# Results: band gap and effective electron mass for crystals of four elements

The table below lists the band gap and effective electron mass of 12 crystals of four elements, which I calculated with revPBE in GPAW 26.7.0. I did not relax the structures with the method used for these numbers. They were relaxed with r2SCAN first. I did not calculate the mean atomic mass. It is fixed by the formula of each crystal.

| crystal | structure | band gap (eV) | electron mass (mₑ) | mean atomic mass (u) |
|---|---|---|---|---|
| Ga5SbAs3P | Cm | 0.467 | 0.040 | 72.6 |
| Zn3HgTe3Se | Cm | 0.447 | 0.059 | 107.3 |
| Zn3HgTe2Se2 | Cm | 0.383 | 0.059 | 101.2 |
| MgCdSeS | Pmm2 | 1.733 | 0.179 | 61.9 |
| Ag5PS4Cl2 | Amm2 | 1.480 | 0.243 | 64.1 |
| GeSnTeSe | R3m | 0.450 | 0.303 | 99.5 |
| SrTl2PbI6 | C2/m | 2.488 | 0.390 | 146.5 |
| K5PS4Cl2 | Amm2 | 2.853 | 0.591 | 35.5 |
| LaAl2Cu3O6 | C2/m | 2.011 | 0.640 | 40.0 |
| ZrHf2GeO8 | Pmm2 | 4.046 | 0.734 | 54.1 |
| Y3BiSe2O4 | Amm2 | 1.794 | 0.929 | 69.8 |
| ZrTi2GeO8 | Pm | 2.997 | 1.713 | 32.3 |

I get the largest effective electron mass for ZrTi2GeO8, at 1.713 mₑ, and the smallest effective electron mass for Ga5SbAs3P, at 0.040 mₑ. Sorting by effective electron mass roughly sorts by band gap too, since larger effective electron masses tend to come with larger band gaps. I note Y3BiSe2O4 against K5PS4Cl2 as an exception: the effective electron mass is 0.929 mₑ vs. 0.591 mₑ, so the effective electron mass of Y3BiSe2O4 is larger, while its band gap, 1.794 eV, is smaller than the 2.853 eV I get for K5PS4Cl2. Averaged over the 4 crystals that contain oxygen, the effective electron mass is 1.004 mₑ. For the rest it is 0.233 mₑ.

Band gaps from revPBE are usually smaller than measured ones.